# Computed maximum atomic spin moment and mean nearest-neighbour distance of crystals of four elements

We calculate the maximum atomic spin moment and mean nearest-neighbour distance of 6 crystals of four elements with SCAN, using VASP 6.6.1, and collect the results in the table below.

| crystal | max. spin moment of an atom (μB) | mean nearest-neighbour distance (Å) |
|---|---|---|
| HfCrCuSe4 (P2/m) | 3.04 | 2.56 |
| MnFeNi9Pd (P4mm) | 3.62 | 2.47 |
| MnFeCoNi9 (P4mm) | 3.64 | 2.46 |
| V2NiPtSi2 (R3m) | 1.67 | 2.35 |
| ZrHfCrN3 (I4mm) | 2.96 | 2.12 |
| LaTiAl2O6 (P-3m1) | 0.90 | 1.92 |

The largest value of the mean nearest-neighbour distance belongs to HfCrCuSe4 (2.56 Å) and the smallest to LaTiAl2O6 (1.92 Å). Crystals with a larger mean nearest-neighbour distance mostly have a larger maximum atomic spin moment as well. A case that does not fit is the comparison of HfCrCuSe4 (mean nearest-neighbour distance 2.56 Å, maximum atomic spin moment 3.04 μB) with MnFeCoNi9 (mean nearest-neighbour distance 2.46 Å, maximum atomic spin moment 3.64 μB), where the larger mean nearest-neighbour distance is accompanied by a smaller maximum atomic spin moment.